Calculated densities of states near the Fermi level for crystals of two elements

Using VASP with rev-vdW-DF2, the densities of states near the Fermi level were calculated for 8 crystals of two elements, and the results are collected in the table below. For the relaxation of the crystal structures, PBE+D3(BJ) was used, a different method from the one behind these values. Unlike the other columns, the mean atomic mass was not calculated in the runs but simply worked out from the formula.

| crystal | structure | mean atomic mass (u) | DOS within 0.2 eV of the Fermi level (states/eV per atom) |
|---|---|---|---|
| Li2C3 | C2/m | 10 | 0.146 |
| VS2 | P6_3/mmc | 38 | 0.570 |
| SnO | P4/nmm | 67 | 0.034 |
| AuO2 | Cmcm | 76 | 0.783 |
| TaS2 | CdI2 type | 82 | 0.473 |
| TaS2 | P6_3/mmc | 82 | 0.760 |
| NbSe2 | P6_3/mmc | 84 | 0.923 |
| TaTe2 | P6_3/mmc | 145 | 0.939 |

Of the crystals in the table, TaTe2 has the highest density of states near the Fermi level, at 0.939 states/eV per atom, and SnO has the lowest density of states near the Fermi level, at 0.034 states/eV per atom. The density of states near the Fermi level and the mean atomic mass seem to follow each other: in most cases, a crystal with a higher density of states near the Fermi level also has a higher mean atomic mass. An exception is AuO2: its density of states near the Fermi level is higher than that of TaS2 (CdI2 type) (0.783 states/eV per atom against 0.473 states/eV per atom), yet its mean atomic mass is lower (76 u against 82 u). With 0.923 states/eV per atom and 0.939 states/eV per atom, NbSe2 and TaTe2 are very close in density of states near the Fermi level. Their mean atomic mass, however, is 84 u for NbSe2 and 145 u for TaTe2.